**Table of ionisation energy and band gap for films with (11-20) faces**

The table below lists the ionisation energy and band gap of 11 films with (11-20) faces, calculated with rSCAN in GPAW 26.7.0. Before these calculations, the structures were relaxed with PBEsol.

| crystal | crystal structure | film | ionisation energy (eV) | band gap (eV) |
|---|---|---|---|---|
| CsNbF6(11-20) | R-3 | 8.0 Å | 10.147 | 6.159 |
| GaP(11-20) | wurtzite | 5.7 Å | 5.973 | 1.331 |
| Zn3Te2S(11-20) | P3m1 | 4.1 Å | 5.870 | 3.006 |
| AlGa2AsP2(11-20) | P3m1 | 7.8 Å | 5.692 | 1.458 |
| Ge(11-20) | P6_3/mmc | 4.0 Å, H-capped | 5.647 | 3.018 |
| InN(11-20) | wurtzite | 5.3 Å | 5.481 | 0.612 |
| ZnSiCS(11-20) | – | 8 Å, S at the surface | 5.002 | 1.008 |
| SiGe(11-20) | R-3m | 5.9 Å, H-capped | 4.925 | 1.734 |
| CuH(11-20) | wurtzite | 4.2 Å | 4.782 | 1.029 |
| VInC2(11-20) | R3m | 10.2 Å | 4.281 | 0.418 |
| AlWN2(11-20) | P3m1 | 5.9 Å | 3.926 | 0.450 |

Taken as a whole, the table shows a tendency for the ionisation energy to be higher in crystals whose band gap is larger. For Ge(11-20) (band gap 3.018 eV, ionisation energy 5.647 eV) and GaP(11-20) (band gap 1.331 eV, ionisation energy 5.973 eV), the tendency fails: the larger band gap belongs to Ge(11-20), yet its ionisation energy is lower. Likewise, SiGe(11-20) has a larger band gap than InN(11-20) (1.734 eV and 0.612 eV), and yet the ionisation energy of SiGe(11-20), 4.925 eV, is lower than that of InN(11-20), 5.481 eV. The ionisation energy is highest for CsNbF6(11-20) and lowest for AlWN2(11-20), with values of 10.147 eV and 3.926 eV.